### Numerical experiment: mean nearest-neighbour distance and net spin moment per atom of crystals of four elements

The following table gives the mean nearest-neighbour distance and net spin moment per atom of 15 crystals of four elements. The values are results of PBEsol calculations carried out in GPAW.

| crystal | mean nearest-neighbour distance (Å) | net moment per atom (μB) |
|---|---|---|
| NaTlNiF4 (I4mm) | 2.14 | 0.286 |
| AlFeCoNi (P4mm) | 2.44 | 1.103 |
| Cs2NaCoF6 (Fm-3m) | 2.21 | 0.400 |
| KCrAs2S7 (C2) | 2.31 | 0.273 |
| TiCrCN (R3m) | 2.05 | 0.392 |
| TiAlCo8W2 (P3m1) | 2.41 | 0.281 |
| Ti2CrAl12Mo (P4/mmm) | 2.68 | 0.097 |
| TiTaCoRu (Pmmm) | 2.63 | 0.381 |
| Na2AlNiF7 (Imma) | 1.94 | 0.182 |
| NaVMnF6 (P4_2nm) | 2.00 | 0.778 |
| NiCu2WO6 (R3) | 1.93 | 0.400 |
| HfNiBi2O6 (R3) | 2.10 | 0.200 |
| KLiMnS2 (I-4m2) | 2.61 | 1.000 |
| CaCeFe2O6 (R32) | 1.99 | 0.541 |
| BaCrTeS (Pmm2) | 2.67 | 1.000 |

Ordering the crystals by mean nearest-neighbour distance does not bring the net spin moment per atom into any recognisable order. Ti2CrAl12Mo and BaCrTeS are close in mean nearest-neighbour distance, at 2.68 Å and 2.67 Å, yet distinctly apart in net spin moment per atom, at 0.097 μB and 1.000 μB. The largest net spin moment per atom belongs to AlFeCoNi (1.103 μB) and the smallest to Ti2CrAl12Mo (0.097 μB).